### Table of lattice thermal conductivity at 300 K and bulk modulus for crystals that contain arsenic

Using GPAW 26.7.0 with PBEsol, we calculated the lattice thermal conductivity at 300 K and bulk modulus of 14 crystals that contain arsenic. Here are the numbers.

| crystal | lattice thermal conductivity at 300 K (W/(m K)) | bulk modulus (GPa) |
|---|---|---|
| B2SbAs (P-4m2) | 295 | 120.72 |
| AlB2AsP2 (I-4m2) | 110 | 123.89 |
| Al2GaAs3 (Imm2) | 39 | 71.88 |
| FeAs2 (Pnnm) | 39 | 159.61 |
| BAsO4 (I-4) | 37 | 52.79 |
| Al2GaAs3 (I-4m2) | 36 | 71.89 |
| AlInAsP (P3m1) | 31 | 69.26 |
| Al2BAs3 (P3m1) | 29 | 82.34 |
| AlGaBAs3 (P3m1) | 23 | 82.86 |
| Al2InAs3 (P3m1) | 20 | 66.19 |
| Al2InAs3 (Imm2) | 20 | 66.68 |
| AlInAs2 (P-4m2) | 20 | 64.42 |
| Li3As (P6_3/mmc) | 3 | 36.31 |
| KNa2As (Heusler) | 1 | 22.75 |

Crystals with a higher lattice thermal conductivity at 300 K tend to have a higher bulk modulus as well, though not in every case. The trend does not hold for BAsO4 and AlGaBAs3. The lattice thermal conductivity at 300 K is 37 W/(m K) for BAsO4 and 23 W/(m K) for AlGaBAs3, while the bulk modulus is 52.79 GPa for BAsO4, which is lower than the 82.86 GPa of AlGaBAs3. Among the 5 crystals that contain boron, the mean lattice thermal conductivity at 300 K comes to 99 W/(m K). The other crystals reach a mean of 23 W/(m K).